The table below lists the density and mean nearest-neighbour distance of 14 crystals of space group P4mm, calculated with PBEsol in VASP 6.6.1. The mean atomic mass is not a calculated result. It follows directly from the formula.

| crystal | density (g/cm³) | mean atomic mass (u) | mean nearest-neighbour distance (Å) |
|---|---|---|---|
| Li2Ni2CS | 4.005 | 29.22 | 2.1300 |
| Al9CuAgIr | 5.555 | 50.54 | 2.7310 |
| ZnAlGa | 5.304 | 54.03 | 2.6723 |
| BaSrZrHfO6 | 6.895 | 59.07 | 2.2302 |
| Sr2SnPbO6 | 6.864 | 59.71 | 2.1801 |
| Al2TlAsC | 5.684 | 69.06 | 2.2617 |
| Zr2SnPb3O9 | 8.320 | 71.12 | 2.1406 |
| SrHfS3 | 4.998 | 72.46 | 2.5589 |
| VWSi2Ge2 | 8.771 | 72.70 | 2.5820 |
| Ta2SeSN2 | 10.547 | 83.49 | 2.3027 |
| TiFeNiPt | 11.291 | 89.37 | 2.4525 |
| ScTaGe2Te2 | 8.579 | 104.39 | 2.8071 |
| Mn2Fe2Co3Pt7 | 15.576 | 125.99 | 2.6392 |
| LuYAu2Bi4 | 12.436 | 186.72 | 3.0799 |

Density ranges from 4.005 g/cm³ for Li2Ni2CS up to 15.576 g/cm³ for Mn2Fe2Co3Pt7. Where density is higher, mean atomic mass is usually higher too. One exception: BaSrZrHfO6 has the higher density (6.895 g/cm³ against 4.998 g/cm³ for SrHfS3), yet its mean atomic mass (59.07 u) is lower than that of SrHfS3 (72.46 u). Volume per atom explains the result: 24.075 Å³ for SrHfS3 against 14.226 Å³ for BaSrZrHfO6. This more than offsets the heavier atoms of SrHfS3 and makes it the less dense crystal. Mean density: 5.514 g/cm³ for the 3 crystals that contain aluminium, 8.935 g/cm³ for all others.